# Elastic constant C12 and mean nearest-neighbour distance of crystals that contain tin

9 crystals that contain tin listed. Their elastic constant C12 and mean nearest-neighbour distance were calculated with PBEsol, run in VASP.

| crystal | structure | C12 (GPa) | mean nearest-neighbour distance (Å) |
|---|---|---|---|
| MgCdSn2O6 | R3 | 133.3 | 2.072 |
| ZnSnO2 | I4mm | 122.2 | 2.091 |
| ZnSnBi2O6 | R3 | 126.1 | 2.093 |
| MgSnO3 | cubic perovskite | 89.2 | 2.160 |
| BaSnO3 | R-3 | 103.3 | 2.185 |
| MgSnSeC | R3m | 45.2 | 2.249 |
| K4SnO4 | P-43m | 26.8 | 2.367 |
| LiCo2Sn | Heusler | 112.4 | 2.534 |
| BaAlSn | P-6m2 | 31.3 | 3.004 |

Mean nearest-neighbour distance runs from 2.072 Å for MgCdSn2O6 up to 3.004 Å for BaAlSn. Most crystals here follow one pattern. The larger the mean nearest-neighbour distance, the lower the elastic constant C12. A few break it. Compare LiCo2Sn and MgSnO3. LiCo2Sn has the larger mean nearest-neighbour distance, 2.534 Å against 2.160 Å. But its elastic constant C12 is higher, 112.4 GPa against 89.2 GPa.